### Calculated density of states near the Fermi level and net spin moment per atom for crystals that contain cobalt

The density of states near the Fermi level and net spin moment per atom given below for 7 crystals that contain cobalt come from calculations with PBEsol in SIESTA. We took structures that had already been relaxed with PBE.

<table>
<tr><th>crystal</th><th>DOS within 0.2 eV of the Fermi level (states/eV per atom)</th><th>net moment per atom (μB)</th></tr>
<tr><td>Fe4Co3Pd (P4/mmm)</td><td>0.835</td><td>2.10</td></tr>
<tr><td>Mn5Co3Pt2 (P4/mmm)</td><td>0.845</td><td>2.03</td></tr>
<tr><td>VCo2Si (Heusler)</td><td>0.991</td><td>0.70</td></tr>
<tr><td>TiAlCoMo (F-43m)</td><td>1.173</td><td>0.65</td></tr>
<tr><td>Co3Ni3RuGe (R3)</td><td>1.272</td><td>0.86</td></tr>
<tr><td>Co2RhRu (Cm)</td><td>1.300</td><td>0.77</td></tr>
<tr><td>TiCo2 (cubic Laves)</td><td>1.429</td><td>0.27</td></tr>
</table>

Of all the crystals listed, Fe4Co3Pd has the largest net spin moment per atom (2.10 μB) and TiCo2 the smallest (0.27 μB). The density of states near the Fermi level tends to run against the net spin moment per atom, being lower for most crystals whose net spin moment per atom is larger. Co3Ni3RuGe and VCo2Si run against this tendency. Although the net spin moment per atom of Co3Ni3RuGe is larger, 0.86 μB as against 0.70 μB, its density of states near the Fermi level (1.272 states/eV per atom) is higher than that of VCo2Si (0.991 states/eV per atom).